# Overview of the calculated electron affinity and band gap of films that contain sulfur

For 15 films that contain sulfur, the electron affinity and band gap were calculated with PBEsol using GPAW, and the results are given in the table.

| crystal | crystal structure | film | electron affinity (eV) | band gap (eV) |
|---|---|---|---|---|
| LiGaS2(010) | Pna2_1 | 3.9 Å | 3.46 | 3.11 |
| Zn2SeS(010) | Cm | 3.9 Å | 3.20 | 2.94 |
| AlAgS2(110) | I-42d | 4.0 Å | 3.67 | 2.66 |
| ZnPbS2(010) | Cm | 3.7 Å | 3.03 | 2.54 |
| MgCdS2(11-20) | P3m1 | 8.2 Å | 3.90 | 2.47 |
| Cd3TeSeS(010) | Cm | 4.3 Å | 3.68 | 2.00 |
| BaCaSn2S4(010) | – | 12 Å, Ca at the surface | 2.66 | 1.71 |
| ScCuS2(11-20) | P3m1 | 3.7 Å | 3.77 | 1.58 |
| HgS(11-20) | wurtzite | 4.2 Å | 4.15 | 1.50 |
| Zn2Hg2SeS3(11-20) | – | 8 Å, Se at the surface | 4.33 | 1.41 |
| Li2LuBiS4(010) | C2/m | 9.6 Å | 3.87 | 1.12 |
| GePbSeS(100) | Pmn2_1 | 4.0 Å | 3.66 | 1.10 |
| InTlS2(11-20) | R-3m | 7.7 Å | 4.58 | 0.93 |
| Cd5S3O2(110) | – | 10 Å, O at the surface | 4.73 | 0.72 |
| LiCuS2(100) | Pnnm | 8.8 Å | 5.16 | 0.63 |

An inverse relation between electron affinity and band gap is seen: the crystals with a larger electron affinity mostly show a smaller band gap. One deviation is seen for MgCdS2(11-20) compared with GePbSeS(100): the electron affinity is larger for MgCdS2(11-20) (3.90 eV) than for GePbSeS(100) (3.66 eV), whereas the band gap of MgCdS2(11-20) (2.47 eV) is larger than that of GePbSeS(100) (1.10 eV). Values of the band gap range from 0.63 eV for LiCuS2(100) to 3.11 eV for LiGaS2(010). Nearly matching electron affinities (3.67 eV and 3.66 eV) are found for AlAgS2(110) and GePbSeS(100), yet their band gaps of 2.66 eV and 1.10 eV are clearly distinct.